## Formation energy and mean nearest-neighbour distance in crystals that contain indium

Here we look at 9 crystals that contain indium. The table shows their formation energy and mean nearest-neighbour distance. We calculated these values with PBEsol, using the unnamed code.

| crystal | formation energy (eV/atom) | mean nearest-neighbour distance (Å) |
|---|---|---|
| Al5InN6 (P3m1) | -1.1629 | 1.908 |
| Ga2InN3 (C222_1) | -0.3530 | 1.986 |
| InAuO (Cmme) | -0.2655 | 2.118 |
| YIn4N5 (I4/mmm) | -0.2262 | 2.290 |
| Cr4InAuS8 (F-43m) | -0.6429 | 2.381 |
| Zr4In2BO (P-3m1) | -0.9701 | 2.501 |
| AlIn4As5 (R3m) | -0.2248 | 2.577 |
| In5Au6Bi (R32) | -0.2032 | 2.784 |
| In3AgAu (C2) | -0.0674 | 2.818 |

Let us start with the mean nearest-neighbour distance. In3AgAu has the largest mean nearest-neighbour distance in the table, at 2.818 Å. Al5InN6 has the smallest, at 1.908 Å. Now compare the mean nearest-neighbour distance with the formation energy. Crystals with a larger mean nearest-neighbour distance mostly have a higher formation energy as well. This is a tendency, not a strict rule. Be careful with this trend. For Zr4In2BO, the mean nearest-neighbour distance is 2.501 Å and the formation energy is -0.9701 eV/atom. For InAuO, the mean nearest-neighbour distance is 2.118 Å and the formation energy is -0.2655 eV/atom. Here the larger mean nearest-neighbour distance comes with a formation energy that is lower.